The table lists 17 films that contain sodium with their ionisation energy, electron affinity and minimum direct gap. We calculate all values with HSE06@PBE in GPAW 26.7.0. Before these calculations we relax all structures with r2SCAN.

| crystal | crystal structure | film | ionisation energy (eV) | electron affinity (eV) | minimum direct gap (eV) |
|---|---|---|---|---|---|
| NaNO2(010) | Imm2 | 10.8 Å | 7.6 | 3.66 | 4.0 |
| Na2PtC2(11-20) | P-3m1 | 9.1 Å | 4.1 | 3.24 | 0.9 |
| NaBiS2(11-20) | R-3m | 16.3 Å | 5.3 | 3.03 | 2.3 |
| NaLiSiH6(110) | F-43m | 7.5 Å | 5.3 | 2.56 | 2.7 |
| Na4ZnCdS4(001) | I222 | 5.4 Å | 5.6 | 2.38 | 3.2 |
| NaYS2(11-20) | R-3m | 7.9 Å | 5.7 | 2.09 | 3.6 |
| Na3Sb(0001) | P6_3/mmc | 14.3 Å | 3.1 | 2.07 | 1.1 |
| NaTaN2(11-20) | R-3m | 9.3 Å | 4.5 | 1.91 | 2.6 |
| NaBrO3(001) | P2_13 | 13.3 Å | 7.9 | 1.71 | 6.2 |
| Na2PtH6(110) | Fm-3m | 5.1 Å | 6.8 | 1.69 | 5.3 |
| NaMgSb(001) | P4/nmm | 7.6 Å | 3.4 | 1.61 | 1.8 |
| Na4SeS(101) | P4/mmm | 3.8 Å | 4.6 | 1.59 | 3.0 |
| KNaTe(001) | Pnma | 13.9 Å | 4.0 | 1.47 | 2.5 |
| Na2Be2O3(001) | P2_1/c | 12.3 Å | 6.0 | 1.37 | 4.6 |
| NaCl(001) | rock salt | 14.0 Å | 7.7 | 1.32 | 6.4 |
| NaHO(010) | P2_1/m | 6.8 Å | 5.6 | 1.31 | 4.4 |
| Na5LiC6(010) | Imm2 | 6.1 Å | 5.6 | 0.99 | 4.7 |

The minimum direct gap of NaCl(001) is 6.4 eV. This is the largest value here. The smallest value belongs to Na2PtC2(11-20), at 0.9 eV. The minimum direct gap and the ionisation energy tend to rise together. A larger minimum direct gap usually goes with a higher ionisation energy. An exception is Na5LiC6(010) against NaNO2(010). Its minimum direct gap is larger (4.7 eV against 4.0 eV), yet its ionisation energy is lower (5.6 eV against 7.6 eV). The 4 crystals that contain oxygen have a mean minimum direct gap of 4.8 eV. The others have a mean of 3.1 eV.